Listed below are 8 point defects in crystals that contain iron with their density of states near the Fermi level, maximum atomic spin moment and change in volume per atom. The values were calculated in GPAW at the PBEsol level.

\begin{tabular}{lrrrrr}
\hline
crystal & crystal structure & defect & DOS within 0.4 eV of the Fermi level (states/eV per atom) & max. spin moment of an atom (μB) & change in volume (\%) \\
\hline
BaFe2PbO6 & P4/mmm & 8.33\% F & 0.291 & 2.91 & 1.32 \\
LiFeP & P4/nmm & 12.5\% Cr & 0.567 & 0.90 & 0.59 \\
TiFe & CsCl type & 25\% Co & 0.605 & 0.61 & 0.54 \\
Fe & R-3m & 3.12\% Co, +4.5\% biaxial strain in the (111) plane & 0.901 & 2.36 & 0.18 \\
FeCoB2 & Amm2 & 16.7\% Ni, +2\% biaxial strain in the (100) plane & 0.647 & 0.97 & 0.12 \\
Fe9Co7 & Pm-3m & 5.56\% Mn & 0.737 & 2.73 & -0.04 \\
FeW3 & Fm-3m & Ru-doped, cell of 32 atoms & 0.817 & 1.83 & -0.50 \\
FeGe & P6/mmm & 16.7\% Si & 0.787 & 1.35 & -1.16 \\
\hline
\end{tabular}

In most cases, a larger change in volume per atom went with a lower density of states near the Fermi level. One counterexample was Fe with 3.12% Co, whose change in volume per atom of 0.18 % was larger than that of Fe9Co7 with 5.56% Mn, at -0.04 %. Its density of states near the Fermi level, 0.901 states/eV per atom, was nevertheless higher than the 0.737 states/eV per atom found for Fe9Co7 with 5.56% Mn. Of the crystals in the table, BaFe2PbO6 with 8.33% F had the largest change in volume per atom, at 1.32 %, and FeGe with 16.7% Si the smallest, at -1.16 %.